# Computed volume per atom, basal-plane product of resistivity and mean free path and maximum zone-centre phonon frequency without LO shift for crystals that contain silver

For this sheet I ran PBEsol calculations in the unnamed plane-wave code on 15 crystals that contain silver. The table gives the resulting volume per atom, basal-plane product of resistivity and mean free path and maximum zone-centre phonon frequency without LO shift.

| crystal | structure | volume per atom (Å³) | basal-plane product of resistivity and mean free path (×10⁻¹⁶ Ω m²) | max. phonon at Γ, no LO shift (cm⁻¹) |
|---|---|---|---|---|
| TiAgIrRu | P3m1 | 14.9 | 6.6 | 244 |
| AgSn | P-3m1 | 21.4 | 7.5 | 152 |
| Al2CuAg | P4/mmm | 14.7 | 7.6 | 309 |
| In2CuAg | P-3m1 | 20.1 | 7.8 | 203 |
| CuAgSn2 | P3m1 | 20.2 | 7.9 | 189 |
| InAg | P-3m1 | 20.5 | 7.9 | 161 |
| InAgAuSn | P3m1 | 22.1 | 10.3 | 171 |
| AlAg | P-3m1 | 16.3 | 10.4 | 332 |
| TaAl3Ag2 | P4mm | 16.3 | 10.7 | 298 |
| CuAgSi | P6_3/mmc | 14.3 | 11.4 | 275 |
| Zr3Ag | I4/mmm | 20.5 | 11.7 | 192 |
| AgAuPdSn2 | P3m1 | 20.1 | 12.1 | 177 |
| In2AgAu2 | P-3m1 | 20.6 | 13.9 | 164 |
| TiAlAg | I4mm | 15.9 | 14.4 | 308 |
| Ag2F | CdI2 type | 14.4 | 17.0 | 257 |

Sorting the crystals by volume per atom does not bring their basal-plane product of resistivity and mean free path into any recognisable order. Some of these crystals exist only on paper, and calculations like mine do not show which of them can be made.